## Calculated density and volume per atom of crystals that contain calcium

The table covers 16 crystals that contain calcium. Its columns give the density and volume per atom, as calculated with SevenNet-0 in SevenNet. The mean atomic mass comes from the formula alone, not from the calculations.

\begin{tabular}{lrrrr}
\hline
crystal & structure & density (g/cm³) & mean atomic mass (u) & volume per atom (Å³) \\
\hline
CaZrHfPbO6 & F-43m & 7.08 & 61 & 14.4 \\
CaZrIn3Sn3 & P4mm & 6.81 & 104 & 25.4 \\
CaCu2Ge2 & I4/mmm & 5.86 & 62 & 17.7 \\
CaAg2SiO4 & I-42m & 5.23 & 43 & 13.8 \\
CaAl2SnO6 & R32 & 5.00 & 31 & 10.3 \\
Ba2SrCaO8 & Immm & 4.71 & 44 & 15.6 \\
Ca2ZrRuO6 & Fm-3m & 4.64 & 37 & 13.2 \\
CaNi4O8 & R-3m & 4.20 & 31 & 12.3 \\
Ca3ZnSe4 & Pm-3m & 4.19 & 63 & 24.8 \\
Ca2CrWO8 & I-4m2 & 4.07 & 37 & 15.1 \\
KCaLuH6 & P-6m2 & 4.00 & 29 & 12.0 \\
CaCdC2O6 & R-3 & 3.65 & 27 & 12.4 \\
CaF2 & fluorite & 3.09 & 26 & 14.0 \\
CaMnC2O6 & R-3 & 3.05 & 22 & 11.7 \\
Ca2PH3O6 & P-62m & 2.68 & 18 & 10.8 \\
CaMg2 & P6\_3/mmc & 1.73 & 30 & 28.4 \\
\hline
\end{tabular}

The mean atomic mass and the density tend to rise together. A higher mean atomic mass usually goes with a higher density. The tendency does not hold for Ca3ZnSe4 and CaAg2SiO4. The mean atomic mass of Ca3ZnSe4 is higher: 63 u against 43 u. But its density is lower: 4.19 g/cm³ against 5.23 g/cm³. In Ca3ZnSe4, the atoms are heavier than in CaAg2SiO4. Even so, Ca3ZnSe4 is less dense. Each of its atoms takes up 24.8 Å³, while each atom of CaAg2SiO4 takes up 13.8 Å³. As density is mass per volume, the larger volume accounts for the difference. The comparison of CaMg2 with CaF2 also runs against the tendency. The mean atomic mass of CaMg2 is 30 u, and that of CaF2 is 26 u. The density of CaMg2, however, is lower, at 1.73 g/cm³ compared with 3.09 g/cm³. The atoms of CaMg2 are heavier than those of CaF2, yet CaMg2 is less dense. The reason is their volume. Each atom of CaMg2 takes up 28.4 Å³, against 14.0 Å³ for CaF2. Density is mean atomic mass divided by volume per atom, so the larger volume outweighs the higher mass. The density ranges from 1.73 g/cm³ for CaMg2 to 7.08 g/cm³ for CaZrHfPbO6.